Calculated with HSE06@PBE in GPAW: electron affinity, ionisation energy and minimum direct gap for 12 films that contain chlorine. Geometries come from an earlier relaxation with PBEsol.

```
crystal,crystal structure,film,electron affinity (eV),ionisation energy (eV),minimum direct gap (eV)
CsSrCl3(110),Cmcm,12.4 Å,1.625,7.697,6.07
CdBiS2Cl(001),Pnma,12.5 Å,3.803,5.697,1.90
Na2HCl(11-20),R-3m,5.6 Å,1.331,5.345,4.01
ZnCl2(100),Pna2_1,9.6 Å,3.426,8.190,4.76
GaCl2(001),Pnna,4.7 Å,2.381,7.581,5.20
BaSrCl4(101),P4/mmm,16.3 Å,1.600,8.120,6.52
CaCl2(001),–,"10 Å, Ca at the surface",1.411,7.795,6.45
RbK2Cl3(110),I4/mmm,6.3 Å,1.042,7.145,6.10
SrCl2(111),fluorite,8.0 Å,1.655,8.230,6.84
Li4NCl(11-20),R-3m,7.2 Å,1.808,4.295,2.49
Li5BrCl4(010),Immm,10.3 Å,1.010,7.011,6.00
KClO3(010),–,"8 Å, O at the surface",0.967,7.748,6.82
```

Of all entries, SrCl2(111) has the largest minimum direct gap, 6.84 eV, and CdBiS2Cl(001) the smallest minimum direct gap, 1.90 eV. A larger minimum direct gap generally goes with a higher ionisation energy here, though not in every case. Compare RbK2Cl3(110) and ZnCl2(100). RbK2Cl3(110) has a larger minimum direct gap (6.10 eV vs 4.76 eV), but its ionisation energy is lower: 7.145 eV vs 8.190 eV. The 3 crystals that contain strontium have a mean minimum direct gap of 6.48 eV, the rest 4.86 eV.